Using VASP 6.6.1 with r2SCAN, the density and density of states near the Fermi level were calculated for 10 crystals that contain gold, and the results are gathered in the table.

```
crystal            density (g/cm³)  DOS within 0.2 eV of the Fermi level (states/eV per atom)
FeAu7 (Fm-3m)                17.39                                                        0.9
CoNiAu2Sn4 (C2/m)            10.54                                                        0.5
AuSn (Cmmm)                  11.97                                                        0.4
Au3Pd3Sn2 (Pmm2)             13.68                                                        0.4
In4Au3Sn2 (P-3m1)             9.80                                                        0.3
AuI (Cmcm)                    9.30                                                        0.3
Ag5AuSn2 (Pmm2)              10.72                                                        0.3
LiAgAuSn (F-43m)              9.94                                                        0.2
Mg2AuN (R3m)                  7.55                                                        0.1
K2AuPCl6 (Fm-3m)              3.36                                                        0.1
```

Among these crystals, FeAu7 has the highest density at 17.39 g/cm³, while K2AuPCl6 has the lowest at 3.36 g/cm³. The density and the density of states near the Fermi level tend to rise together, with a higher density generally accompanied by a higher density of states near the Fermi level. Not every crystal follows this pattern. Compare LiAgAuSn and AuI, whose density values are 9.94 g/cm³ and 9.30 g/cm³, respectively. Although the density of LiAgAuSn is higher, its density of states near the Fermi level (0.2 states/eV per atom) is lower than that of AuI (0.3 states/eV per atom).